# Change in volume per atom, gap between filled and empty levels and substitution energy of carbon-doped crystals that contain tin

The table lists the change in volume per atom, gap between filled and empty levels and substitution energy of 7 carbon-doped crystals that contain tin, calculated with r2SCAN in the unnamed code.

```json
[
  {"crystal": "Ca2SnO4", "crystal structure": "Pbam", "defect": "C-doped, cell of 56 atoms", "change in volume (%)": 1.07, "gap between filled and empty levels (eV)": 1.662, "substitution energy (eV)": 8.76},
  {"crystal": "Sn3N4", "crystal structure": "P31c", "defect": "C-doped, cell of 28 atoms", "change in volume (%)": 0.68, "gap between filled and empty levels (eV)": 0.719, "substitution energy (eV)": 2.67},
  {"crystal": "SnS2", "crystal structure": "Fd-3m", "defect": "C-doped, cell of 24 atoms", "change in volume (%)": -0.45, "gap between filled and empty levels (eV)": 0.575, "substitution energy (eV)": 5.32},
  {"crystal": "Si5Ge4Sn", "crystal structure": "Imm2", "defect": "C-doped, cell of 50 atoms", "change in volume (%)": -2.33, "gap between filled and empty levels (eV)": 0.278, "substitution energy (eV)": 2.18},
  {"crystal": "SiGe2Sn", "crystal structure": "P-4m2", "defect": "C-doped, cell of 32 atoms", "change in volume (%)": -3.80, "gap between filled and empty levels (eV)": 0.073, "substitution energy (eV)": 1.83},
  {"crystal": "Cu2ZnSnSe4", "crystal structure": "I-42m", "defect": "C-doped, cell of 32 atoms", "change in volume (%)": -3.37, "gap between filled and empty levels (eV)": 0.000, "substitution energy (eV)": 3.99},
  {"crystal": "Cu2ZnSnS4", "crystal structure": "I-4", "defect": "C-doped, cell of 32 atoms", "change in volume (%)": -2.57, "gap between filled and empty levels (eV)": 0.000, "substitution energy (eV)": 4.26}
]
```

As a rule, the crystals with the larger change in volume per atom are also those whose gap between filled and empty levels is larger. C-doped Cu2ZnSnS4 and C-doped SiGe2Sn go against this tendency. The change in volume per atom of C-doped Cu2ZnSnS4 is larger (-2.57 % against -3.80 %), while its gap between filled and empty levels is smaller: 0.000 eV against 0.073 eV.

All defects considered are neutral. Their energies refer to atoms exchanged with the pure elements.